## Calculated Poisson's ratio, minimum optical phonon frequency, shear modulus and density of states near the Fermi level for crystals that contain titanium

The table lists the Poisson's ratio, minimum optical phonon frequency, shear modulus and density of states near the Fermi level of 12 crystals that contain titanium, calculated with PBEsol in Quantum ESPRESSO 7.5.

| crystal | structure | Poisson's ratio | min. optical phonon at Γ (cm⁻¹) | shear modulus (GPa) | DOS within 0.2 eV of the Fermi level (states/eV per atom) |
|---|---|---|---|---|---|
| Ti2Ni | antifluorite | 0.460 | 228.61 | 10.68 | 1.8 |
| TiTaCu2 | Heusler | 0.424 | 128.72 | 28.53 | 1.2 |
| TiMo3 | Cmmm | 0.317 | 110.82 | 96.27 | 0.9 |
| TiPdSi | P-62m | 0.292 | 106.01 | 88.26 | 0.6 |
| TiAl2 | Cmcm | 0.252 | 172.24 | 65.28 | 0.7 |
| HfTi2N3 | P-3m1 | 0.234 | 148.52 | 185.19 | 0.3 |
| TiSi | Pnma | 0.223 | 170.77 | 106.06 | 0.3 |
| TiNbCN | P4/mmm | 0.221 | 236.64 | 210.05 | 0.4 |
| Ti2VC3 | I4/mmm | 0.212 | 259.86 | 204.45 | 0.4 |
| HfTi2C3 | I4/mmm | 0.210 | 180.18 | 184.21 | 0.1 |
| TiSi2 | Cmcm | 0.177 | 196.89 | 116.52 | 0.3 |
| Ti2TaSi6 | C222 | 0.174 | 117.64 | 141.14 | 0.3 |

Crystals with a higher shear modulus mostly had a lower Poisson's ratio. Against this tendency, the Poisson's ratio of TiNbCN (0.221) was higher than that of Ti2TaSi6 (0.174), even though its shear modulus was higher (210.05 GPa against 141.14 GPa).

Averaged over the 3 crystals that contain carbon, the shear modulus was 199.57 GPa. For the remaining crystals the mean was 93.10 GPa. The calculated shear modulus was highest for TiNbCN (210.05 GPa) and lowest for Ti2Ni (10.68 GPa).